# Mean nearest-neighbour distance, bulk modulus, longitudinal speed of sound and Young's modulus of crystals that contain cadmium

For 9 crystals that contain cadmium we calculated the mean nearest-neighbour distance, bulk modulus, longitudinal speed of sound and Young's modulus with PET-OMAD-S, running UPET 0.3.1, and the results are summarised below.

```
crystal,structure,mean nearest-neighbour distance (Å),bulk modulus (GPa),longitudinal speed of sound (km/s),Young's modulus (GPa)
ZrCdO3,R-3,2.0806,145,5.67,121
TiZnCdSe4,I-4,2.4396,30,3.05,34
CdCu2Ag,P4/mmm,2.7201,117,4.11,100
Cd7Pt3,Im-3m,2.7489,89,3.17,47
HgCdSe2,P-4m2,2.6398,51,3.20,40
CdSnBiAs,R3m,2.6872,38,2.86,32
CdHg2S3,I-4m2,2.5328,59,3.44,42
CdPtF6,R-3,1.9804,28,2.75,37
Mg2CdS3,I-4m2,2.4587,57,5.12,47
```

Of these crystals, ZrCdO3 has the highest longitudinal speed of sound, at 5.67 km/s, whilst CdPtF6 has the lowest longitudinal speed of sound, at 2.75 km/s. Crystals with a higher longitudinal speed of sound tend to have a higher Young's modulus as well. One exception is CdHg2S3, whose longitudinal speed of sound of 3.44 km/s is higher than the 3.17 km/s of Cd7Pt3, whilst its Young's modulus, 42 GPa, is lower than 47 GPa.